# Calculated values of mean nearest-neighbour distance and density for crystals of space group I-4

We calculated the mean nearest-neighbour distance and density of 17 crystals of space group I-4 with PET-MAD-S 1.6, using UPET 0.3.1, and collect the results in the table below. Unlike the other columns, the mean atomic mass does not result from the calculations and is obtained from the formula alone.

```
crystal     mean nearest-neighbour distance (Å)  density (g/cm³)  mean atomic mass (u)
HfSi4GeN8                                1.7619              5.3                  34.0
YInAg2H8                                 1.9094              5.4                  35.6
Ca2WMoO8                                 1.8932              5.2                  40.7
ZrHfSiGeO8                               1.7817              6.8                  41.5
HfTiGe2O8                                1.8206              7.0                  41.6
ZrHfTiGeO8                               1.8658              6.8                  43.2
Al2CuAgS4                                2.3047              3.7                  44.2
Mg2GeSnP4                                2.4141              3.2                  45.5
Mg2SiSnAs4                               2.4615              4.0                  61.9
CuAuRe2O8                                1.8245              7.7                  63.4
Cu2HgSnS4                                2.3506              5.6                  71.8
Cu2HgSiSe4                               2.3866              6.1                  84.0
MgTiCu2Te4                               2.6193              5.1                  88.7
CdGePbSe4                                2.4989              5.3                 101.2
Ga2CdTe4                                 2.6709              5.5                 108.9
GaAuGeTe4                                2.6452              6.5                 121.4
Cd4HgTe5                                 2.8379              6.1                 128.8
```

A larger mean nearest-neighbour distance is, for most of the crystals, accompanied by a higher mean atomic mass. This trend is not without exceptions. YInAg2H8 has a larger mean nearest-neighbour distance than HfTiGe2O8 (1.9094 Å against 1.8206 Å), yet its mean atomic mass is lower (35.6 u against 41.6 u).